**Calculated density of states near the Fermi level, work function, maximum atomic spin moment and mean nearest-neighbour distance of films with (110) faces**

The table lists the density of states near the Fermi level, work function, maximum atomic spin moment and mean nearest-neighbour distance of 7 films with (110) faces, calculated with PBE in the unnamed plane-wave code.

| crystal | crystal structure | film | DOS within 0.2 eV of the Fermi level (states/eV per atom) | work function (eV) | max. spin moment of an atom (μB) | mean nearest-neighbour distance (Å) |
|---|---|---|---|---|---|---|
| Al3CoNiPt(110) | C2/m | 9.7 Å | 0.5 | 4.53 | 0.00 | 2.44 |
| ZrTi3VN5(110) | I4mm | 4.3 Å | 0.6 | 2.71 | 0.38 | 2.07 |
| FeCo(110) | – | 10 Å, Fe at the surface | 0.7 | 4.84 | 2.89 | 2.42 |
| Fe2PdPt(110) | Pmmm | 8.8 Å | 0.9 | 4.86 | 3.09 | 2.63 |
| Fe3CoNi2(110) | Pmmm | 8.2 Å | 1.0 | 4.86 | 2.83 | 2.47 |
| FeNi(110) | P4/mmm | 3.5 Å | 1.0 | 4.59 | 2.90 | 2.43 |
| MnCo2Pd(110) | P4mm | 3.9 Å | 1.2 | 4.54 | 3.74 | 2.41 |

On the whole, the maximum atomic spin moment rises with the density of states near the Fermi level, though not in every case. The tendency does not hold for Fe3CoNi2(110) and Fe2PdPt(110): the density of states near the Fermi level of Fe3CoNi2(110) is higher (1.0 states/eV per atom against 0.9 states/eV per atom), but its maximum atomic spin moment, 2.83 μB, is smaller than that of Fe2PdPt(110), 3.09 μB. The 4 crystals that contain iron have a mean maximum atomic spin moment of 2.93 μB, the others one of 1.37 μB.